Using VASP 6.6.1, PBE calculations were carried out for 9 crystals of space group I-4m2. The table holds their calculated elastic constant C11, bulk modulus and maximum zone-centre phonon frequency without LO shift.

| crystal | C11 (GPa) | bulk modulus (GPa) | max. phonon at Γ, no LO shift (cm⁻¹) |
|---|---|---|---|
| Si4GeC5 | 475 | 204.3 | 895 |
| LaTaSi2O8 | 322 | 178.1 | 1008 |
| Zn4CdS5 | 112 | 66.3 | 317 |
| AlGa2SbAs2 | 111 | 56.0 | 344 |
| Ga3BiAs2 | 90 | 49.4 | 230 |
| AlGa4Sb5 | 88 | 45.3 | 318 |
| In3Sb2P | 76 | 42.4 | 260 |
| Zn2HgTe2Se | 74 | 43.6 | 180 |
| Cd3Hg2Te4Se | 58 | 36.4 | 157 |

A higher elastic constant C11 tended to go with a higher maximum zone-centre phonon frequency without LO shift. An exception appeared between Si4GeC5 and LaTaSi2O8. The elastic constant C11 was 475 GPa for Si4GeC5 and 322 GPa for LaTaSi2O8, but the maximum zone-centre phonon frequency without LO shift was 895 cm⁻¹ and 1008 cm⁻¹, so the maximum zone-centre phonon frequency without LO shift of Si4GeC5 was lower.